# Mean nearest-neighbour distance and density of crystals that contain tantalum from calculation

For 15 crystals that contain tantalum I calculated the mean nearest-neighbour distance and density with PBEsol, running the calculations in the unnamed code. The results are in the table that follows.

| crystal | mean nearest-neighbour distance (Å) | density (g/cm³) |
|---|---|---|
| TaVGe (P3m1) | 2.5740 | 10.51 |
| HfTaWC3 (Imm2) | 2.2074 | 14.55 |
| TiTaC (Imma) | 2.1098 | 10.11 |
| Ta3NbCr8 (P3m1) | 2.5361 | 10.80 |
| Ta2Ga3 (P4/m) | 2.6305 | 11.96 |
| Ta3FeS6 (P6_322) | 2.3221 | 8.28 |
| TaNb3B4 (Pm-3m) | 2.2860 | 8.74 |
| Sr2ZrTaO6 (I4/m) | 2.1387 | 6.78 |
| HfTa5Si3C3 (Cm) | 2.2614 | 11.96 |
| K2TaNbO6 (I4mm) | 2.1151 | 5.85 |
| TaWSi2Ge2 (P4/mmm) | 2.6461 | 10.75 |
| Ta2NbP3 (P-62c) | 2.4191 | 8.64 |
| TaNb3Cr8 (P3m1) | 2.5385 | 8.96 |
| TiTa2RuPb4O12 (I4/mmm) | 2.1070 | 10.03 |
| Ta5V3N8 (Amm2) | 2.1270 | 12.47 |

As far as this table goes, the mean nearest-neighbour distance does not follow the density in any recognisable way. The largest mean nearest-neighbour distance in the table belongs to TaWSi2Ge2, at 2.6461 Å, and the smallest to TiTa2RuPb4O12, at 2.1070 Å.

Calculations of this kind do not show whether all of these crystals can be made, and some of them exist only on paper.